For 7 point defects in crystals that contain oxygen, distance to the site's neighbours and substitution energy were calculated with PBEsol in VASP 6.6.1, and the table gives the results.

| crystal | crystal structure | defect | mean distance to neighbours (Å) | substitution energy (eV) |
|---|---|---|---|---|
| Na3SbO4 | P-43n | P-doped, cell of 32 atoms | 1.57 | -4.7 |
| WSnO5 | Pm | V-doped, cell of 28 atoms | 2.02 | 1.3 |
| Na2SO4 | Fddd | Ag-doped, cell of 28 atoms | 2.48 | 3.6 |
| SrHfO3 | I4/mcm | P-doped, cell of 30 atoms | 2.47 | 7.7 |
| LiAlO2 | R-3m | Si-doped, −0.75% biaxial strain in the (0001) plane, cell of 28 atoms | 1.95 | 5.2 |
| WO3 | P4/nmm | Ta-doped, −1% biaxial strain in the (001) plane, cell of 32 atoms | 1.92 | -0.4 |
| Zr2HfGeO8 | I-4 | N-doped, cell of 24 atoms | 2.15 | 5.3 |

As a rule, though not in every case, the crystals with a larger distance to the site's neighbours also have a higher substitution energy. The tendency fails for Ag-doped Na2SO4 and N-doped Zr2HfGeO8: distance to the site's neighbours 2.48 Å against 2.15 Å, substitution energy 3.6 eV against 5.3 eV. The crystal with the larger distance to the site's neighbours, Ag-doped Na2SO4, has the lower substitution energy. At the ends of the substitution energy range stand P-doped Na3SbO4, with -4.7 eV, and P-doped SrHfO3, with 7.7 eV. The defects carry no charge, and their energies assume exchange of atoms with the pure elements.